### Maximum shift of a host atom, defect formation energy and outward shift of the neighbours: results for point defects in crystals that contain titanium

The table below lists maximum shift of a host atom, defect formation energy and outward shift of the neighbours for 11 point defects in crystals that contain titanium, calculated with PET-MAD-S 1.6 in UPET.

```
crystal     crystal structure                                                     defect  max. shift of a host atom (Å)  defect formation energy (eV)  mean outward shift of neighbours (Å)
TiSiGeC                  P3m1                               Si vacancy, cell of 35 atoms                           0.42                         1.980                                 0.066
TiSiGe                   F222       Ti vacancy (next to 6 Ge and 4 Si), cell of 35 atoms                           0.15                         3.539                                -0.056
Ti2CN                    R-3m                 Ti vacancy (next to 6 N), cell of 31 atoms                           0.09                         4.513                                 0.085
TiB2                   P6/mmm                               Ti vacancy, cell of 23 atoms                           0.01                         1.519                                -0.015
Zr2HfTi2N5                 Cm                 Zr vacancy (site 2 of 2), cell of 29 atoms                           0.13                         2.666                                 0.059
ZrHf2Ti2N5               C2/m                        Hf-on-Ti antisite, cell of 30 atoms                           0.07                         0.046                                 0.021
Zr3Ti2C5                 C2/m                 Zr vacancy (site 1 of 2), cell of 29 atoms                           0.11                         9.077                                 0.072
TiSi2                    Fddd                        Ti-on-Si antisite, cell of 36 atoms                           0.17                         2.195                                 0.034
ZrHfTiN3                 I4mm  N vacancy (next to 4 Hf, 1 Ti and 1 Zr), cell of 29 atoms                           0.04                         3.384                                -0.002
TiRu                CsCl type                        Ti-on-Ru antisite, cell of 32 atoms                           0.02                         3.646                                 0.019
TiNb2Mo4                 Fmm2                               Ti vacancy, cell of 27 atoms                           0.09                         2.830                                -0.015
```

No clear link between defect formation energy and outward shift of the neighbours appears in these data. The Zr vacancy in Zr3Ti2C5 has the highest defect formation energy, 9.077 eV, and the Hf-on-Ti antisite in ZrHf2Ti2N5 the lowest, 0.046 eV. Averaged over the 3 crystals that contain carbon, defect formation energy is 5.190 eV. Over the other crystals it is 2.478 eV.